**Crystals of space group P-6 and their formation energy and lattice parameter a**

The following table holds calculated formation energy and lattice parameter a for 6 crystals of space group P-6. VASP 6.6.1 was used with LAK for all of them.

| crystal | formation energy (eV/atom) | a (Å) |
|---|---|---|
| Zr6FeTeS | −0.4914 | 7.721 |
| LuYH6O6 | −2.1460 | 6.277 |
| NbMo2N3 | −0.6268 | 5.189 |
| LaYH6O6 | −2.1614 | 6.464 |
| Zr2NbN3 | −1.4390 | 5.409 |
| NbV2N3 | −1.1642 | 5.054 |

- The largest lattice parameter a in the table belongs to Zr6FeTeS, at 7.721 Å. The smallest belongs to NbV2N3, at 5.054 Å.
- There is no clear link between the formation energy and the lattice parameter a in this set.
- Averaged over the 3 crystals that contain niobium, the lattice parameter a is 5.217 Å. Averaged over the others, it is 6.821 Å.